### Volume per atom and density across crystals of space group C2/m

The table lists the volume per atom and density of 8 crystals of space group C2/m, calculated with MACE-MPA-0 in MACE.

| crystal | volume per atom (Å³) | density (g/cm³) |
|---|---|---|
| Ge2SnS3 | 21.9 | 4.5 |
| MoAs2 | 17.1 | 7.9 |
| NbAsP | 17.1 | 6.4 |
| PdRu | 14.4 | 12.0 |
| Zr4Hf2C3N3 | 12.5 | 8.8 |
| Ni2CuRu2 | 12.5 | 10.2 |
| Sr2MgB2O6 | 11.8 | 4.1 |
| Ti3NbO8 | 11.2 | 4.5 |

Ge2SnS3 has the largest volume per atom in the table, at 21.9 Å³, and Ti3NbO8 the smallest, at 11.2 Å³. The table shows no clear relation between the density and the volume per atom. Density equals the mean atomic mass divided by the volume per atom. With the mass in u and the volume in Å³, multiplying the quotient by 1.6605 gives the density in g/cm³.